## Results for films that contain mercury: band gap and electron affinity

I computed the band gap and electron affinity of 11 films that contain mercury at the HSE06 level with VASP 6.6.1, and the table below summarizes the values. Before these calculations, I relaxed all structures with PBEsol.

| crystal | crystal structure | film | band gap (eV) | electron affinity (eV) |
|---|---|---|---|---|
| CdHg2Te2Se(010) | – | 14 Å, Se at the surface | 1.036 | 4.60 |
| Hg5TeSe4(100) | I-4m2 | 8.8 Å | 1.160 | 4.44 |
| Zn3Hg3Te2Se4(100) | – | 11 Å, Te at the surface | 1.246 | 4.05 |
| ZnHgS2(11-20) | – | 8 Å, S at the surface | 2.428 | 4.05 |
| Cd2Hg3Te4Se(100) | Imm2 | 9.1 Å | 1.562 | 4.01 |
| ZnHgTeSe(11-20) | P3m1 | 8.6 Å | 1.922 | 4.01 |
| ZnHgSe2(10-10) | P6_3mc | 3.6 Å | 1.866 | 3.98 |
| HgTe(10-10) | wurtzite | 4.0 Å | 1.626 | 3.79 |
| CdHgTeS(11-20) | – | 8 Å, Te at the surface | 2.252 | 3.70 |
| Zn2Hg2TeS3(11-20) | – | 8 Å, Te at the surface | 2.390 | 3.60 |
| ZnHgSeS(11-20) | P3m1 | 4.0 Å | 3.082 | 3.43 |

Of the crystals in the table, ZnHgSeS(11-20) has the largest band gap (3.082 eV) and CdHg2Te2Se(010) the smallest (1.036 eV). Crystals with a larger electron affinity tend to have a smaller band gap, although the trend is not without exceptions. This does not hold for ZnHgS2(11-20) and HgTe(10-10). Although the electron affinity of ZnHgS2(11-20) is larger (4.05 eV compared with 3.79 eV), its band gap of 2.428 eV is larger than the 1.626 eV of HgTe(10-10). Although their electron affinities are almost equal, at 4.05 eV for ZnHgS2(11-20) and 4.01 eV for Cd2Hg3Te4Se(100), the band gap differs clearly: 2.428 eV against 1.562 eV.